For 9 films that contain tellurium, the electron affinity and ionisation energy were computed at the r2SCAN+D3(BJ) level with VASP. The values are given in the table. Structural relaxation had been performed beforehand with PBE.

| crystal | crystal structure | film | electron affinity (eV) | ionisation energy (eV) |
|---|---|---|---|---|
| TeO2(001) | P2_12_12_1 | 17.6 Å | 3.9 | 7.23 |
| MgTe(10-10) | wurtzite | 4.0 Å | 2.6 | 6.08 |
| CdHgTeSe(11-20) | – | 9 Å, Te at the surface | 4.2 | 5.63 |
| Bi2Sb2Te3Se3(010) | Cm | 8.4 Å | 4.1 | 5.41 |
| AgInTe2(100) | P-42_1m | 11.0 Å | 4.7 | 5.32 |
| BiSb3Te5Se(010) | Cm | 4.3 Å | 3.5 | 5.21 |
| Li2Te(111) | antifluorite | 11.3 Å | 1.5 | 4.81 |
| Al2TeC(11-20) | R3m | 11.0 Å | 3.9 | 4.73 |
| Ag2Te(001) | P2_1/c | 15.5 Å | 4.3 | 4.32 |

Of the crystals listed, TeO2(001) had the highest ionisation energy (7.23 eV) and Ag2Te(001) the lowest (4.32 eV). The values gave no indication of a clear link between the electron affinity and the ionisation energy.